## Computed band gaps for crystals that contain iodine

Below are 15 crystals that contain iodine. The columns give their band gaps. These values come from PBE0 calculations in VASP 6.6.1. Before these calculations, the structures had been relaxed with PBE. Mean atomic mass is taken from the formula. It is not part of the computed results.

| crystal | mean atomic mass (u) | band gap (eV) |
|---|---|---|
| Cs4Sn3PbI12 (Pm) | 131 | 3.459 |
| ZnTl2I4 (P2_1) | 140 | 4.503 |
| Cs2CdSnI6 (P4/m) | 126 | 1.969 |
| ZnTl2I3Cl (P2_1) | 127 | 4.662 |
| LiCuIBr (R3m) | 69 | 3.601 |
| ZnTl2ICl3 (P2_1) | 101 | 5.154 |
| SrPbPI (Pmm2) | 113 | 1.300 |
| ZnTl2I2Cl2 (P2_1) | 114 | 4.980 |
| Cs2Au2IBr5 (Fmm2) | 119 | 1.689 |
| Cs2SnPbI6 (Pmn2_1) | 135 | 3.571 |
| KIO4 (F-43m) | 38 | 4.511 |
| BaI2 (Pnma) | 130 | 5.173 |
| Cs2GePbI6 (P4/m) | 131 | 2.268 |
| Cs4SnPb3I12 (Pm) | 140 | 3.591 |
| Na4IN (P-6m2) | 39 | 0.516 |

The mean atomic mass and the band gap seem unrelated in this set. BaI2 has a mean atomic mass of 130 u, and Cs2GePbI6 one of 131 u. These are nearly equal. The band gap is 5.173 eV for BaI2 but 2.268 eV for Cs2GePbI6.